Point defects in crystals that contain tungsten: calculated density of states near the Fermi level and change in volume per atom

For 12 point defects in crystals that contain tungsten, we calculated the density of states near the Fermi level and change in volume per atom with r2SCAN, using VASP 6.6.1. The results are collected in the table below.

```
crystal	crystal structure	defect	DOS within 0.4 eV of the Fermi level (states/eV per atom)	change in volume (%)
NbWCN	Pmma	25% Mo	0.232	-0.059
Rh3W	P6_3/mmc	Mo-doped, cell of 24 atoms	0.708	-0.058
Nb3W3C5	Cm	6.67% B	0.393	0.366
RuWO5	Pmma	Ta-doped, cell of 28 atoms	0.180	0.667
NbWMo	P3m1	25% Ag	0.690	0.922
W2MoN3	R32	25% Ta	0.493	0.954
Nb2W2Mo	I4/mmm	25% Hf	0.648	1.195
WB2	P6_3/mmc	4.17% O	0.288	1.574
TaWN2	Pmm2	25% O	0.492	2.098
WC	WC type	P-doped, cell of 36 atoms	0.125	2.220
RuWO4	Cmmm	6.25% P	0.322	4.465
TaWO4	Cmmm	25% Br	0.401	21.768
```

The density of states near the Fermi level ranges from 0.125 states/eV per atom for P-doped WC to 0.708 states/eV per atom for Mo-doped Rh3W. The data give no clear sign that the density of states near the Fermi level depends on the change in volume per atom. A mean density of states near the Fermi level of 0.610 states/eV per atom is found for the 3 crystals that contain molybdenum, compared with 0.349 states/eV per atom for the rest. For NbWCN with 25% Mo and Mo-doped Rh3W, the change in volume per atom is nearly the same, -0.059 % and -0.058 %, whereas the density of states near the Fermi level differs clearly, 0.232 states/eV per atom compared with 0.708 states/eV per atom.